The table lists the density of states near the Fermi level and Fermi velocity of 10 crystals of space group P4/mmm, calculated with WC in PySCF. The crystal structures used here had been relaxed beforehand with PBEsol. The mean atomic mass listed in the table follows from the formula of each crystal rather than from the computed results.

| crystal | mean atomic mass (u) | DOS within 0.2 eV of the Fermi level (states/eV per atom) | mean Fermi velocity (×10⁵ m/s) |
|---|---|---|---|
| LaInN2 | 70.44 | 0.34 | 3.12 |
| HfTiCN | 63.09 | 0.28 | 6.96 |
| ZnPbSeS | 95.90 | 0.21 | 7.36 |
| LiYAg2 | 77.90 | 0.65 | 5.56 |
| LiLaAg2 | 90.40 | 0.59 | 5.72 |
| HgPbSeS | 129.71 | 0.27 | 6.38 |
| Al2PtRu | 87.53 | 0.16 | 7.93 |
| Al2PtMo | 86.25 | 0.66 | 3.60 |
| ZrHfCN | 73.93 | 0.23 | 8.72 |
| TiCu | 55.71 | 1.11 | 4.13 |

Among the listed crystals, the density of states near the Fermi level of TiCu is highest and that of Al2PtRu is lowest, with 1.11 states/eV per atom and 0.16 states/eV per atom respectively. The Fermi velocity and the density of states near the Fermi level largely run in opposite directions: the higher the density of states near the Fermi level, the lower the Fermi velocity in most cases. An exception to this tendency is LiYAg2: its density of states near the Fermi level is higher than that of LaInN2 (0.65 states/eV per atom against 0.34 states/eV per atom), yet its Fermi velocity is higher (5.56 ×10⁵ m/s against 3.12 ×10⁵ m/s).